For 9 films that contain gold, the work function and density of states near the Fermi level were calculated with PBEsol using VASP 6.6.1. The results are collected in the following table. All calculations were performed on structures that had been relaxed beforehand with PBE.

```
crystal           crystal structure                     film  work function (eV)  DOS within 0.2 eV of the Fermi level (states/eV per atom)
Sc3Ag4Au2(001)                    –  14 Å, Au at the surface                4.93                                                       0.71
Ag2Au5Pd3(11-20)                  –   7 Å, Ag at the surface                4.90                                                       0.40
Ni3Au2Sn2(001)                 C2/m                   15.1 Å                4.45                                                       0.74
AuPdSn2(11-20)                P-3m1                    4.2 Å                4.36                                                       0.40
AuSn4(001)                     Ccce                   13.1 Å                4.30                                                       0.52
LaAl3Au(100)                   I4mm                    8.8 Å                4.07                                                       0.65
In2AuSn2(001)                  C2/m                   19.1 Å                4.04                                                       0.50
ScAgAu(100)                       –   7 Å, Au at the surface                3.93                                                       0.76
Li2AuP(0001)               P6_3/mmc                   11.7 Å                1.96                                                       0.08
```

Of the crystals in the table, ScAgAu(100) has the highest density of states near the Fermi level at 0.76 states/eV per atom, and Li2AuP(0001) the lowest at 0.08 states/eV per atom. Sorting the crystals by density of states near the Fermi level does not bring out any consistent trend in the work function.